Values of electron affinity, ionisation energy and minimum direct gap for sheets that contain tellurium

Calculations with LDA in Quantum ESPRESSO gave electron affinity, ionisation energy and minimum direct gap for 14 sheets that contain tellurium. The table collects the results.

\begin{tabular}{lrrrr}
\hline
crystal & form & electron affinity (eV) & ionisation energy (eV) & minimum direct gap (eV) \\
\hline
Ge2TeSe & single layer & 4.0 & 4.31 & 0.5 \\
In4Te2SeS & single layer & 4.4 & 5.83 & 1.4 \\
Bi2Te3 & 2 layers & 4.7 & 5.19 & 0.5 \\
Y2TeSe2 & single layer & 5.1 & 5.94 & 1.5 \\
Pb2TeSe & single layer & 3.9 & 4.51 & 0.7 \\
GeTe & single layer & 3.6 & 4.26 & 0.8 \\
MoTe2 & single layer & 3.9 & 5.09 & 1.2 \\
Al4Te2SeS & single layer & 4.2 & 5.80 & 1.6 \\
SnTe & single layer & 3.6 & 4.10 & 0.5 \\
Sc2Te3 & single layer & 5.0 & 5.28 & 0.9 \\
PtTe2 & single layer & 4.3 & 4.94 & 1.1 \\
Sb2Te3 & single layer & 4.4 & 5.11 & 0.9 \\
PbTe & single layer & 3.5 & 4.61 & 1.1 \\
GaGeTe & single layer & 4.2 & 5.19 & 1.1 \\
\hline
\end{tabular}

The table shows a tendency. As the ionisation energy grows, the minimum direct gap mostly grows as well. One exception is Bi2Te3. Its ionisation energy of 5.19 eV exceeds the 4.61 eV of PbTe. Its minimum direct gap, 0.5 eV, is nevertheless smaller than the 1.1 eV of PbTe.